### Calculated band gaps for crystals that contain magnesium

For 17 crystals that contain magnesium, the band gaps given below were calculated with HSE06@PBE using GPAW. Before these calculations, the crystal structures had been relaxed with r2SCAN. Unlike the other columns, the mean atomic mass comes directly from the formula, not from the calculations.

```
crystal          structure  band gap (eV)  mean atomic mass (u)
CaMgMo2N6               Cm           1.12                  34.0
MgZnO2                 R3m           3.47                  30.4
Mg2Cd2HgTe3Se2          C2           1.64                 101.5
MgS                 P6_3mc           4.49                  28.2
MgCdHgSe3             P3m1           1.05                  95.7
CaMg2CdTe4              Cm           2.49                  88.9
Mg3CdSeS3             Amm2           2.87                  45.1
MgCl2               rutile           6.13                  31.7
MgGeP2               I-42d           2.10                  39.7
Mg5ZnTe6              P31m           2.97                  79.4
MgZn5TeSe3S2            Pm           1.72                  65.0
Mg2Zn2SiSnO8          C2/m           3.87                  32.4
Mg5ZnTeSe3S2            Pm           2.34                  51.3
MgPbS2                P3m1           1.83                  73.9
Mg2Zn2Cd4Te5Se3         Pm           1.44                  94.0
Mg2CdHg3Te6             C2           1.05                 127.4
Ca8MgCdSe10           P3m1           1.99                  62.4
```

Comparing any two crystals, the one with the larger band gap usually has the lower mean atomic mass. CaMg2CdTe4 and CaMgMo2N6 go against this tendency: CaMg2CdTe4 has the larger band gap (2.49 eV against 1.12 eV), yet its mean atomic mass, 88.9 u, is higher than that of CaMgMo2N6, 34.0 u.